**Young's modulus and longitudinal speed of sound for a set of crystals that contain tungsten**

We calculate the Young's modulus and longitudinal speed of sound of 8 crystals that contain tungsten. We use PET-OMAD-S and run the calculations in UPET 0.3.1. The table below shows the results.

```
crystal    structure  Young's modulus (GPa)  longitudinal speed of sound (km/s)
WGeO5           Amm2                  219.1                               6.856
W6C5            C2/m                  482.2                               6.155
NbWAsP3           Cm                  246.6                               6.094
Hf2WMoSi8       Cmm2                  241.2                               5.966
WSeO6           P4mm                  163.6                               5.789
WGeO4         I4_1md                  223.4                               5.567
VWAsC            R3m                  187.9                               5.315
WSnTeSe3        C2/m                   37.5                               2.615
```

The Young's modulus and the longitudinal speed of sound tend to rise together. A higher Young's modulus usually goes with a higher longitudinal speed of sound. WGeO5 has a Young's modulus of 219.1 GPa and a longitudinal speed of sound of 6.856 km/s. NbWAsP3 has a higher Young's modulus, 246.6 GPa. Its longitudinal speed of sound, 6.094 km/s, is nonetheless lower. This pair goes against the trend.